Listed below are 12 crystals that contain boron with their transverse speed of sound and Grüneisen parameter, as obtained from PET-OMAD-S calculations in UPET 0.3.1.

```
crystal   structure  transverse speed of sound (km/s)  Grüneisen parameter at 300 K
In3BP4        P-43m                               2.9                          0.74
LuNi2B2C     I4/mmm                               2.9                          1.46
InB3As4       P-43m                               3.1                          1.04
Ni2B         I4/mcm                               3.5                          1.99
InB3P4        I-42m                               4.6                          0.57
Hf2TiB6        R-3m                               4.8                          1.44
CaB6          Pm-3m                               5.4                          1.16
CrB        I4_1/amd                               5.6                          1.44
BNO4            I-4                               5.9                          0.84
YScB4          Pmmm                               5.9                          1.26
ScB3N4        P-43m                               6.1                          1.42
Ti2VB6         R-3m                               7.2                          1.26
```

When the table is divided into the 3 crystals that contain indium and the rest, mean values of the transverse speed of sound of 3.5 km/s and 5.3 km/s are found. When the crystals are ordered by transverse speed of sound, the values of the Grüneisen parameter show no clear trend.